**Table of minimum direct gaps: crystals that contain germanium**

Using GPAW at the LDA level, I obtained the minimum direct gaps of 11 crystals that contain germanium, as listed below. Before these calculations, I relaxed the crystal structures with rev-vdW-DF2. I obtained the mean atomic mass from the formula of each crystal, not from the calculations.

| crystal | structure | mean atomic mass (u) | minimum direct gap (eV) |
|---|---|---|---|
| Ge2SnTe2Se | P3m1 | 99.69 | 0.47 |
| Ge4Se3S | P2_1 | 69.94 | 0.91 |
| YGe2SbTe5 | P3m1 | 110.44 | 0.55 |
| GeSb2Te3Se | Pm | 111.13 | 0.32 |
| GeS | R3m | 52.34 | 0.45 |
| GeS | wurtzite | 52.34 | 1.31 |
| GeH4 | P2_12_12_1 | 15.33 | 5.27 |
| GeF2 | fluorite | 36.88 | 4.05 |
| MgGeO2 | C2/m | 32.23 | 2.67 |
| ZnGeSeS | P-6m2 | 62.26 | 0.45 |
| CdGeSn2O4 | Cm | 60.81 | 0.72 |

The minimum direct gap is largest for GeH4, with 5.27 eV, and smallest for GeSb2Te3Se, with 0.32 eV. In most cases, the crystal with the higher mean atomic mass has the smaller minimum direct gap. One counterexample is Ge4Se3S compared with GeS (R3m). Its mean atomic mass is higher (69.94 u versus 52.34 u), while its minimum direct gap is larger (0.91 eV versus 0.45 eV). The mean minimum direct gap is 0.54 eV among the 4 crystals that contain selenium and 2.15 eV among the others. A calculation of this type does not tell me whether a crystal can be made, and some of those listed exist only on paper.